# Crystals of space group R-3m: density of states near the Fermi level and volume per atom

VASP calculations with PBEsol give the density of states near the Fermi level and volume per atom of the 16 crystals of space group R-3m listed here. The column of mean atomic mass follows directly from each formula.

| crystal | DOS within 0.2 eV of the Fermi level (states/eV per atom) | mean atomic mass (u) | volume per atom (Å³) |
|---|---|---|---|
| CoNi6Pt | 1.60 | 75.8 | 11.15 |
| VMn4Cr2W | 1.31 | 69.8 | 11.53 |
| NiW | 1.08 | 121.3 | 13.35 |
| TiCo | 1.02 | 53.4 | 12.96 |
| CdIr4 | 0.90 | 176.3 | 14.85 |
| Fe2Ni2Pt | 0.83 | 84.8 | 11.99 |
| Sc3N2 | 0.59 | 32.6 | 13.98 |
| LiMoS2 | 0.57 | 41.8 | 14.87 |
| Ni3Pb2O2 | 0.43 | 88.9 | 15.66 |
| La2GaAu4Sb | 0.40 | 157.1 | 22.14 |
| MgSn2Bi2 | 0.36 | 135.9 | 29.28 |
| NiPtSi4 | 0.33 | 61.0 | 14.58 |
| Cd5Te2Se3 | 0.27 | 105.4 | 24.25 |
| Sc2GeSe | 0.25 | 60.4 | 20.10 |
| Zr2Hf3C5 | 0.15 | 77.8 | 12.42 |
| GdYAs2 | 0.12 | 99.0 | 24.11 |

Extremes of volume per atom: MgSn2Bi2 at 29.28 Å³ and CoNi6Pt at 11.15 Å³. Density of states near the Fermi level and volume per atom tend to move in opposite directions across the table.

An exception is LiMoS2: its density of states near the Fermi level is higher than that of Zr2Hf3C5 (0.57 states/eV per atom against 0.15 states/eV per atom), yet its volume per atom is larger (14.87 Å³ against 12.42 Å³). Crystals that contain platinum (3 in total) average 12.57 Å³ in volume per atom, the others 17.65 Å³.